Tabulated gap between filled and empty levels and maximum atomic spin moment for point defects in crystals that contain fluorine

The table that follows gives calculated values of gap between filled and empty levels and maximum atomic spin moment for 10 point defects in crystals that contain fluorine. All calculations were run in Quantum ESPRESSO 7.5 with PBE.

\begin{tabular}{lrrrr}
\hline
crystal & crystal structure & defect & gap between filled and empty levels (eV) & max. spin moment of an atom (μB) \\
\hline
BaPdF4 & I4/mcm & Ba vacancy, cell of 23 atoms & 0.0 & 0.301 \\
BaSrF4 & R-3m & Sr vacancy, cell of 23 atoms & 0.0 & 0.202 \\
KAuF4 & I4/mcm & K vacancy, cell of 23 atoms & 0.0 & 0.086 \\
CdF2 & fluorite & Cd vacancy, cell of 23 atoms & 0.0 & 0.150 \\
Li2HfF6 & P-31m & Li vacancy, cell of 26 atoms & 0.0 & 0.085 \\
RbMgF3 & cubic perovskite & Mg vacancy, cell of 34 atoms & 0.0 & 0.198 \\
YAgF4 & R-3m & F vacancy (1-fold site), cell of 23 atoms & 0.0 & 0.064 \\
BaF2 & fluorite & 12.5\% Cs & 0.0 & 0.073 \\
MgF2 & Imma & F interstitial, cell of 25 atoms & 0.6 & 0.467 \\
Ca3PbF8 & Pm-3m & O-doped, cell of 24 atoms & 0.7 & 0.457 \\
\hline
\end{tabular}

A larger maximum atomic spin moment generally goes along with a larger gap between filled and empty levels in this table. A comparison of the F interstitial in MgF2 with O-doped Ca3PbF8 runs the other way. With 0.467 μB against 0.457 μB, the maximum atomic spin moment of the F interstitial in MgF2 is larger, while its gap between filled and empty levels, 0.6 eV against 0.7 eV, is smaller. No crystal in the table exceeds the F interstitial in MgF2 in maximum atomic spin moment (0.467 μB), and none falls below the F vacancy in YAgF4 (0.064 μB).